The table lists the density of states near the Fermi level and maximum zone-centre phonon frequency without LO shift of 13 crystals of two elements. All values were calculated with PBE in VASP.

| crystal | structure | DOS within 0.2 eV of the Fermi level (states/eV per atom) | max. phonon at Γ, no LO shift (cm⁻¹) |
|---|---|---|---|
| Ta2Si | antifluorite | 0.659 | 354.63 |
| Ir2Sb | antifluorite | 0.342 | 216.91 |
| CdAg | CsCl type | 0.267 | 121.39 |
| Al2Si | CdI2 type | 0.399 | 286.71 |
| InHg | R-3m | 0.442 | 106.13 |
| NiCu2 | I4/mmm | 0.651 | 242.08 |
| InN | rock salt | 0.016 | 250.99 |
| SnC | rock salt | 0.445 | 233.29 |
| TiC | P6_3mc | 0.124 | 676.76 |
| TaAs2 | I4/mmm | 0.461 | 207.73 |
| Ni3Ag | Fm-3m | 1.477 | 226.96 |
| CuO | zinc blende | 1.218 | 297.12 |
| Zr3Ag | Cu3Au type | 1.371 | 187.90 |

The density of states near the Fermi level ranges from 0.016 states/eV per atom for InN to 1.477 states/eV per atom for Ni3Ag. The density of states near the Fermi level and the maximum zone-centre phonon frequency without LO shift show no clear relation in this table. Mean density of states near the Fermi level of the 3 crystals that contain silver: 1.038 states/eV per atom. Mean density of states near the Fermi level of the others: 0.476 states/eV per atom.